# Films with (010) faces that contain silver: calculated work function, density of states near the Fermi level and surface energy

The work function, density of states near the Fermi level and surface energy of 12 films with (010) faces that contain silver were determined by PBE calculations in Quantum ESPRESSO and are presented below.

| crystal | crystal structure | film | work function (eV) | DOS within 0.2 eV of the Fermi level (states/eV per atom) | surface energy (J/m²) |
|---|---|---|---|---|---|
| Al3Co2Ag2(010) | Cm | 7.1 Å | 4.212 | 1.05 | 1.592 |
| Ag3O4(010) | P2_1/c | 4.6 Å | 6.373 | 1.00 | 0.903 |
| AgW4(010) | Fmmm | 6.7 Å | 4.766 | 0.94 | 2.611 |
| CoCuAg(010) | P2_1/m | 6.7 Å | 4.290 | 0.83 | 1.194 |
| AgW2(010) | Fmmm | 6.6 Å | 4.622 | 0.82 | 2.067 |
| AgMo4(010) | Fmmm | 4.4 Å | 4.393 | 0.78 | 1.994 |
| Ca2AgSi(010) | Amm2 | 5.9 Å | 3.044 | 0.71 | 0.682 |
| CoAgSi2(010) | Pmn2_1 | 13.0 Å | 5.031 | 0.61 | 0.980 |
| CuAgS2(010) | P2_1/c | 7.2 Å | 5.215 | 0.57 | 0.501 |
| Al3Ag(010) | P2/c | 11.5 Å | 4.204 | 0.38 | 0.789 |
| CuAg2Sn(010) | P2_1/m | 7.0 Å | 4.372 | 0.37 | 0.672 |
| LiAg3Pd2H4(010) | Amm2 | 4.6 Å | 4.503 | 0.14 | 0.517 |

Of all entries, AgW4(010) shows the highest surface energy, 2.611 J/m², whereas the surface energy of CuAgS2(010), 0.501 J/m², is the lowest. Crystals with a higher density of states near the Fermi level tend to have a higher surface energy. One departure from the trend concerns Ag3O4(010) and AgMo4(010): the density of states near the Fermi level of Ag3O4(010) is higher (1.00 states/eV per atom versus 0.78 states/eV per atom), yet its surface energy (0.903 J/m²) is lower than that of AgMo4(010) (1.994 J/m²).